### Elastic constant C33, elastic constant C12 and transverse speed of sound for crystals that contain phosphorus

This page collects calculated elastic constant C33, elastic constant C12 and transverse speed of sound for 13 crystals that contain phosphorus. The calculations used PET-MAD-S 1.6 as implemented in UPET.

```
crystal	C33 (GPa)	C12 (GPa)	transverse speed of sound (km/s)
GaAuAsP (R3m)	157.14	46.8	1.93
AlIn2Sb2P (I-4m2)	73.03	24.3	2.22
Ga4Sb2AsP (P3m1)	133.46	37.1	2.62
NaSnP (P6_3mc)	49.28	21.5	2.64
WP (I4_1md)	337.89	209.2	3.02
InBAsP (P3m1)	230.98	47.0	3.11
AlGaInP3 (I4mm)	129.05	70.9	3.24
Al2GaAs2P (I-4m2)	106.65	24.4	3.32
Al4As3P (P-4m2)	107.27	25.2	3.50
BeSnP2 (I-42d)	118.71	49.8	3.51
TiWPC (R3m)	344.50	136.2	3.52
Mg3P2 (P-3m1)	110.02	51.4	3.88
Al5As2P3 (R3m)	153.40	45.4	3.89
```

At the two ends of the elastic constant C12 range are WP, with 209.2 GPa, and NaSnP, with 21.5 GPa. The elastic constant C12 mostly follows the elastic constant C33. A crystal whose elastic constant C33 is higher usually also has a higher elastic constant C12. Compare Al5As2P3 and Mg3P2: the elastic constant C33 of Al5As2P3 is higher (153.40 GPa against 110.02 GPa), while its elastic constant C12 of 45.4 GPa is lower than the 51.4 GPa of Mg3P2. The same happens for GaAuAsP compared with AlGaInP3. With 157.14 GPa against 129.05 GPa, GaAuAsP has the higher elastic constant C33 of the two, while its elastic constant C12 (46.8 GPa) is lower than that of AlGaInP3 (70.9 GPa).